# Computed elastic constant C12 and elastic constant C33 of selected crystals of space group R-3

Using MACE with MACE-MPA-0, the elastic constant C12 and elastic constant C33 of 13 crystals of space group R-3 were calculated, and they are listed in the following table.

| crystal | C12 (GPa) | C33 (GPa) |
|---|---|---|
| La2BeSnO6 | 185.04 | 282.4 |
| La2ScGaO6 | 197.25 | 256.6 |
| NbAg2OsO6 | 122.99 | 225.3 |
| MgHfO3 | 114.42 | 218.5 |
| La2MnCdO6 | 116.23 | 201.8 |
| MgHfB2O6 | 95.97 | 180.1 |
| FeNiC2O6 | 97.72 | 144.9 |
| FeNiGe2O6 | 112.49 | 143.3 |
| FeNiSi2O6 | 105.69 | 141.3 |
| La2TiPbO6 | 116.49 | 110.5 |
| La2SnPbO6 | 93.18 | 106.5 |
| Li2MgSi2O6 | 115.14 | 89.1 |
| Li2MgC2O6 | 23.23 | 71.1 |

Among these crystals, the elastic constant C33 is highest for La2BeSnO6 (282.4 GPa) and lowest for Li2MgC2O6 (71.1 GPa). Crystals with a higher elastic constant C12 mostly have a higher elastic constant C33 as well.

Li2MgSi2O6 and MgHfB2O6 break the pattern. The elastic constant C12 is 115.14 GPa for Li2MgSi2O6 and 95.97 GPa for MgHfB2O6, yet the elastic constant C33 of Li2MgSi2O6, 89.1 GPa, is lower than the 180.1 GPa of MgHfB2O6. For FeNiC2O6 144.9 GPa, FeNiSi2O6 141.3 GPa, FeNiGe2O6 143.3 GPa, one element goes down its group from crystal to crystal, yet the elastic constant C33 rises at some steps and falls at others. The elastic constant C12 is almost equal for La2MnCdO6 and Li2MgSi2O6, at 116.23 GPa and 115.14 GPa, while the elastic constant C33 differs clearly, at 201.8 GPa and 89.1 GPa.